Below are the minimum optical phonon frequency, maximum zone-centre phonon frequency without LO shift and mean nearest-neighbour distance for 12 crystals that contain carbon. All values come from PET-OMat-S calculations that I ran in UPET.

```
crystal,min. optical phonon at Γ (cm⁻¹),"max. phonon at Γ, no LO shift (cm⁻¹)",mean nearest-neighbour distance (Å)
Ca3Hf3Al2C2 (P-4m2),-79.3,581,2.495
ZrNbC2 (P-6m2),107.9,618,2.316
Ta2CrC3 (P-3m1),87.7,626,2.166
NbSiSnC (Cm),-77.8,755,2.183
BeAl2C2 (P-3m1),-191.1,688,2.031
HfSnC2 (P3m1),41.0,658,2.186
NaLiC2 (C2/c),83.9,1873,1.819
Zr2Nb4C3 (P-3m1),44.5,585,2.228
Y2Re4GeSnC2 (Amm2),66.0,882,2.243
TaSi2C3 (Cm),-41.9,1433,1.805
Al3Pt3BC (Amm2),13.8,594,2.161
Zr2Si3C5 (P3m1),40.3,850,1.971
```

There is no consistent pattern linking minimum optical phonon frequency to mean nearest-neighbour distance among these entries.

The phonon table uses negative numbers for imaginary frequencies. If the table contains one, the structure is not stable in the form shown, and I treat it accordingly.